# Calculated band gap and ionisation energy of films with (11-20) faces

Calculations with LDA, carried out in Quantum ESPRESSO, give the band gap and ionisation energy of the 18 films with (11-20) faces listed below. Prior to the calculations reported here, each structure was relaxed with PBEsol.

| crystal | crystal structure | film | band gap (eV) | ionisation energy (eV) |
|---|---|---|---|---|
| MgZnHgS3(11-20) | P3m1 | 7.9 Å | 1.73 | 6.24 |
| SiGe(11-20) | wurtzite | 7.8 Å, H-capped | 1.56 | 4.91 |
| AlGa2As3(11-20) | – | 8 Å, As at the surface | 0.97 | 5.31 |
| CdS(11-20) | – | 8 Å, S at the surface | 1.73 | 6.30 |
| ZnS(11-20) | wurtzite | 9.5 Å | 2.49 | 6.34 |
| CdSe(11-20) | wurtzite | 8.6 Å | 1.42 | 6.01 |
| Al2O3(11-20) | R-3c | 4.8 Å | 2.93 | 7.02 |
| ScInO3(11-20) | R3c | 10.8 Å | 2.05 | 6.95 |
| Rb3Sr3C3S2O7F3(11-20) | – | 8 Å, S at the surface | 2.91 | 5.44 |
| AlBAsN(11-20) | R3m | 9.8 Å | 0.66 | 4.92 |
| BN(11-20) | wurtzite | 7.6 Å | 3.86 | 6.94 |
| CdPbTe2(11-20) | R-3m | 8.8 Å | 0.44 | 4.93 |
| GaBP2(11-20) | P3m1 | 7.0 Å | 0.86 | 5.36 |
| NaYSO(11-20) | P3m1 | 8.5 Å | 2.71 | 5.07 |
| ScTlSe2(11-20) | R-3m | 7.8 Å | 1.24 | 5.04 |
| InAlSb2(11-20) | R3m | 4.5 Å | 1.16 | 5.16 |
| Si5Sn(11-20) | P3m1 | 7.9 Å, H-capped | 1.09 | 4.82 |
| RbSrCO3F(11-20) | – | 8 Å, O at the surface | 3.50 | 5.61 |

Of all the entries, Al2O3(11-20) reaches the highest ionisation energy and Si5Sn(11-20) the lowest ionisation energy, at 7.02 eV and 4.82 eV respectively. Where the band gap is larger, the ionisation energy is mostly higher too.

An exception to the tendency is found in SiGe(11-20) and GaBP2(11-20), where the band gap is larger for SiGe(11-20) (1.56 eV versus 0.86 eV) while the ionisation energy of SiGe(11-20) is lower (4.91 eV versus 5.36 eV). Another counterexample is provided by NaYSO(11-20) and CdSe(11-20). With 2.71 eV, NaYSO(11-20) has a larger band gap than CdSe(11-20), which has 1.42 eV, but the ionisation energy of NaYSO(11-20), 5.07 eV, is lower than that of CdSe(11-20), 6.01 eV.